Using PBE in SIESTA, we calculated the lattice parameter a and transverse speed of sound of 8 crystals of space group P-43m, and the results are listed below.

```
crystal   a (Å)  transverse speed of sound (km/s)
Al4P3N     5.24                             4.737
K4SnTe4    7.28                             1.273
Cd4Te3Se   6.55                             1.441
Zn3CdO4    4.76                             2.620
Zn4SeS3    5.51                             2.533
Cd4Se3S    6.14                             1.695
Hg4SeS3    6.00                             1.529
Li3NbS4    6.06                             2.003
```

Of all entries, Al4P3N has the highest transverse speed of sound at 4.737 km/s, and K4SnTe4 has the lowest transverse speed of sound at 1.273 km/s. Crystals with a larger lattice parameter a tend to have a lower transverse speed of sound, though there are exceptions. Counterexample: Al4P3N, lattice parameter a 5.24 Å, transverse speed of sound 4.737 km/s, against Zn3CdO4, lattice parameter a 4.76 Å, transverse speed of sound 2.620 km/s. The lattice parameter a is larger for Al4P3N, the transverse speed of sound higher.